A survey of volume per atom and density in crystals of space group Amm2

Here we compare 11 crystals of space group Amm2 in terms of their volume per atom and density. The values were computed with PBEsol, using the unnamed plane-wave code. The mean atomic mass column needs no calculation, since it is fixed by the formula of each crystal. A word of caution is in order. Such calculations do not establish that all of these crystals can be made, and some exist only on paper.

```
crystal        volume per atom (Å³)  mean atomic mass (u)  density (g/cm³)
GaAl3N4                       11.14                  25.8              3.8
Ti5NbO10                      11.53                  30.8              4.4
SrCaTi2O6                     11.66                  31.9              4.6
La2AlSi                       26.33                  83.2              5.2
TaNbAl6                       15.62                  54.5              5.8
HfTi3CN3                      10.02                  47.0              7.8
VWSi2Ge2                      13.79                  72.7              8.8
Au2SiSbP                      21.20                 115.0              9.0
Ag6Au2Pb6BiSb                 23.78                 163.4             11.4
Ta2WMoC4                      10.75                  86.2             13.3
HfTa3CN3                      10.85                  96.9             14.8
```

Of the crystals in the table, HfTa3CN3 has the highest density, at 14.8 g/cm³, and GaAl3N4 the lowest, at 3.8 g/cm³. On the whole, the density is higher in crystals whose mean atomic mass is higher, although not in every case. The tendency breaks down for La2AlSi and HfTi3CN3: La2AlSi has the higher mean atomic mass of the two (83.2 u against 47.0 u), yet its density (5.2 g/cm³) is lower than that of HfTi3CN3 (7.8 g/cm³). The atoms of La2AlSi are heavier than those of HfTi3CN3, yet La2AlSi is the less dense crystal. This is because each atom of La2AlSi occupies 26.33 Å³, while in HfTi3CN3 it occupies 10.02 Å³. Another case is Au2SiSbP compared with Ta2WMoC4. Although Au2SiSbP has a higher mean atomic mass (115.0 u versus 86.2 u), its density (9.0 g/cm³) is lower than that of Ta2WMoC4 (13.3 g/cm³). Density is the mean atomic mass divided by the volume per atom. For Au2SiSbP the heavier atoms are outweighed by the larger volume, 21.20 Å³ compared with 10.75 Å³ for Ta2WMoC4, and so Au2SiSbP is less dense.